### Calculated maximum gap near the Fermi level, distance to the site's neighbours and change in volume per atom of point defects in crystals that contain scandium

We calculated the maximum gap near the Fermi level, distance to the site's neighbours and change in volume per atom for 11 point defects in crystals that contain scandium and collected the results in the table below. The method was LDA, and the program was Quantum ESPRESSO.

<table>
<tr><th>crystal</th><th>crystal structure</th><th>defect</th><th>max. gap near the Fermi level (eV)</th><th>mean distance to neighbours (Å)</th><th>change in volume (%)</th></tr>
<tr><td>ScAlN2</td><td>R-3m</td><td>Hf-doped, +2% biaxial strain in the (0001) plane, cell of 32 atoms</td><td>0.28</td><td>2.181</td><td>0.325</td></tr>
<tr><td>YScAlN3</td><td>P3m1</td><td>Pb-doped, cell of 24 atoms</td><td>0.32</td><td>2.402</td><td>0.503</td></tr>
<tr><td>Sc2InN3</td><td>P-3m1</td><td>4.17% O</td><td>0.36</td><td>2.327</td><td>-0.108</td></tr>
<tr><td>Sc2AlN3</td><td>Cmcm</td><td>Zn-doped, cell of 24 atoms</td><td>0.40</td><td>2.240</td><td>1.095</td></tr>
<tr><td>Sc3InN4</td><td>Cmmm</td><td>Sn-doped, cell of 32 atoms</td><td>0.68</td><td>2.219</td><td>-0.402</td></tr>
<tr><td>Sc3AlIn2N6</td><td>C2/m</td><td>16.7% C</td><td>1.10</td><td>2.232</td><td>1.963</td></tr>
<tr><td>Sc2AlInN4</td><td>P2/m</td><td>Ti-doped, −0.5% biaxial strain in the (001) plane, cell of 32 atoms</td><td>1.16</td><td>2.091</td><td>-0.566</td></tr>
<tr><td>ScAlInN3</td><td>P3m1</td><td>O-doped, cell of 24 atoms</td><td>1.72</td><td>2.200</td><td>-0.018</td></tr>
<tr><td>ScInN2</td><td>Pmmn</td><td>12.5% Mg</td><td>1.93</td><td>2.255</td><td>-0.343</td></tr>
<tr><td>ScIn3O6</td><td>R3</td><td>Ca-doped, cell of 40 atoms</td><td>2.29</td><td>2.267</td><td>1.437</td></tr>
<tr><td>Sc2AlInO6</td><td>R3</td><td>Ge-doped, cell of 40 atoms</td><td>3.30</td><td>1.924</td><td>1.080</td></tr>
</table>

We also compared the distance to the site's neighbours with the change in volume per atom, but in this table the two showed no clear relation. Looking down the change in volume per atom column, we found the largest value for Sc3AlIn2N6 with 16.7% C (1.963 %) and the smallest for Ti-doped Sc2AlInN4 (-0.566 %).